For 7 crystals that contain tin, the table gives the band gaps as calculated with GLLB-SC in GPAW. The calculations start from structures relaxed earlier with PBEsol. The mean atomic mass comes from the formula, not from the calculations.

```
crystal                    band gap (eV)  mean atomic mass (u)
Mg4SiGe2SnN8 (P1)                   4.49                  31.3
SnSiO4 (P2_1)                       5.13                  35.1
TiSnO3 (cubic perovskite)           2.13                  42.9
Ge3SnC4 (P3m1)                      2.62                  48.1
ZnAg2SnS4 (I-42m)                   1.09                  66.0
ZnHgSnS4 (I-4)                      2.48                  73.3
SiSn (P6_3mc)                       0.84                  73.4
```

The band gap ranges from 0.84 eV for SiSn to 5.13 eV for SnSiO4. On the whole, the mean atomic mass falls as the band gap rises, though not in every case. The tendency does not hold for SnSiO4 and Mg4SiGe2SnN8: the band gap of SnSiO4 is larger (5.13 eV against 4.49 eV), but its mean atomic mass, 35.1 u, is higher than that of Mg4SiGe2SnN8, 31.3 u. The mean band gap is 3.49 eV for the 3 crystals that contain silicon and 2.08 eV for all others.